Calculations with PET-OMat-S+D3(BJ) in UPET 0.3.1 gave the Young's modulus, lattice parameter a and transverse speed of sound shown here. The set covers 13 crystals of space group P-43m.

| crystal | Young's modulus (GPa) | a (Å) | transverse speed of sound (km/s) |
|---|---|---|---|
| Al3InN4 | 251.45 | 4.53 | 4.69 |
| AlIn3N4 | 178.76 | 4.85 | 3.33 |
| Al4AsP3 | 114.71 | 5.50 | 4.05 |
| Al4As3P | 104.11 | 5.61 | 3.46 |
| GaAl3As4 | 100.37 | 5.67 | 3.11 |
| In4SbP3 | 69.29 | 6.06 | 2.31 |
| Ga3InSb4 | 63.37 | 6.23 | 2.11 |
| Zn4Te3Se | 55.77 | 5.98 | 1.94 |
| In4Sb3P | 52.66 | 6.39 | 1.92 |
| GaIn3Sb4 | 49.03 | 6.44 | 1.83 |
| Cd4Te3Se | 32.83 | 6.43 | 1.45 |
| Mg4Te3Se | 30.11 | 6.29 | 1.71 |
| Mg3PbSe4 | 7.43 | 6.14 | 0.77 |

A higher transverse speed of sound usually goes with a higher Young's modulus in this table. Al4AsP3 goes against this. Its transverse speed of sound is higher than that of AlIn3N4 (4.05 km/s against 3.33 km/s). Yet its Young's modulus is lower (114.71 GPa against 178.76 GPa). The transverse speed of sound is highest for Al3InN4 and lowest for Mg3PbSe4. The two values are 4.69 km/s and 0.77 km/s. Among the 5 crystals that contain aluminium, the mean transverse speed of sound is 3.73 km/s. Among the others it is 1.75 km/s.